We calculated the maximum shift of a host atom and outward shift of the neighbours of 14 point defects in crystals that contain cadmium with PET-OMat-S+D3(BJ). The runs were done in UPET 0.3.1. The table shows the results.

| crystal | crystal structure | defect | max. shift of a host atom (Å) | mean outward shift of neighbours (Å) |
|---|---|---|---|---|
| Cd5Se2S3 | R3m | Se vacancy (site 1 of 2), cell of 29 atoms | 0.557 | -0.372 |
| ZnCdHgSe3 | Imm2 | Cd vacancy, cell of 29 atoms | 0.394 | -0.325 |
| ZnCd5S6 | P3m1 | S vacancy (site 3 of 6), cell of 47 atoms | 0.466 | -0.303 |
| MgCd5Se6 | P3m1 | Cd vacancy (site 4 of 5), cell of 47 atoms | 0.284 | -0.271 |
| Zn3CdS4 | P3m1 | Cd vacancy, cell of 31 atoms | 0.224 | -0.205 |
| Ga2CdSe4 | I-4 | Ga-on-Cd antisite, +3% biaxial strain in the (001) plane, cell of 35 atoms | 0.185 | -0.181 |
| Cd2AsI | R3m | Cd-on-As antisite, cell of 28 atoms | 0.631 | -0.178 |
| Sc2CdO4 | spinel | Sc-on-Cd antisite, cell of 28 atoms | 0.164 | -0.162 |
| Cd4Te2SeS | Pmm2 | Se-on-Te antisite, cell of 32 atoms | 0.141 | -0.133 |
| Zn2In2CdO6 | R3m | In-on-Cd antisite, cell of 44 atoms | 0.253 | -0.101 |
| Zn5CdS6 | P3m1 | Zn vacancy (site 3 of 5), cell of 47 atoms | 0.158 | -0.067 |
| MgZnCdO3 | P3m1 | Mg-on-Zn antisite (site 2 of 2), cell of 36 atoms | 0.025 | -0.014 |
| Ga2CdO4 | spinel | Cd vacancy, cell of 27 atoms | 0.059 | 0.030 |
| MgZnCd2Te4 | I-4 | Cd-on-Zn antisite, cell of 32 atoms | 0.153 | 0.150 |

The maximum shift of a host atom is largest for the Cd-on-As antisite in Cd2AsI (0.631 Å) and smallest for the Mg-on-Zn antisite in MgZnCdO3 (0.025 Å). Crystals with a larger maximum shift of a host atom mostly have a smaller outward shift of the neighbours. The Cd-on-As antisite in Cd2AsI is an exception. Its maximum shift of a host atom is larger than that of the Cd vacancy in ZnCdHgSe3 (0.631 Å against 0.394 Å). But its outward shift of the neighbours is larger: -0.178 Å against -0.325 Å.